For 14 crystals that contain ruthenium, the table gives the formation energy, density and volume per atom as calculated with SevenNet-l3i5 in SevenNet 0.13.0.

| crystal | structure | formation energy (eV/atom) | density (g/cm³) | volume per atom (Å³) |
|---|---|---|---|---|
| AgRu | P4/mmm | 0.67 | 11.03 | 15.7 |
| NiRu | R-3m | 0.16 | 10.47 | 12.7 |
| CuRu | WC type | 0.30 | 10.22 | 13.4 |
| TaCrRu2N4 | P3m1 | −0.06 | 9.93 | 10.3 |
| Ru2P | P-62m | −0.42 | 9.58 | 13.5 |
| Ti3Ru5 | Im-3m | −0.48 | 9.26 | 14.6 |
| V2MnRu | P4/mmm | −0.34 | 8.31 | 12.9 |
| PdRu3Si3Ge | Pm | −0.52 | 8.22 | 14.3 |
| Ru4Si3Ge | Pm | −0.51 | 8.20 | 14.2 |
| Co3RuSi3Ge | R3 | −0.51 | 7.61 | 11.9 |
| Al3NiRhRu | P4mm | −0.85 | 7.20 | 13.2 |
| SrRuO3 | Imma | −1.76 | 6.24 | 12.6 |
| Li4IrRuO6 | C2 | −1.44 | 6.18 | 9.3 |
| CaRuO3 | I4/mcm | −1.76 | 5.33 | 11.8 |

The mean formation energy is −1.65 eV/atom for the 3 crystals that contain oxygen and −0.23 eV/atom for the others. A higher formation energy mostly goes with a higher density. Co3RuSi3Ge runs against this tendency: its formation energy is higher than that of PdRu3Si3Ge (−0.51 eV/atom vs. −0.52 eV/atom), but its density is lower (7.61 g/cm³ vs. 8.22 g/cm³).

Not all of these crystals are necessarily accessible in practice. Some exist only on paper, and the calculations do not settle this.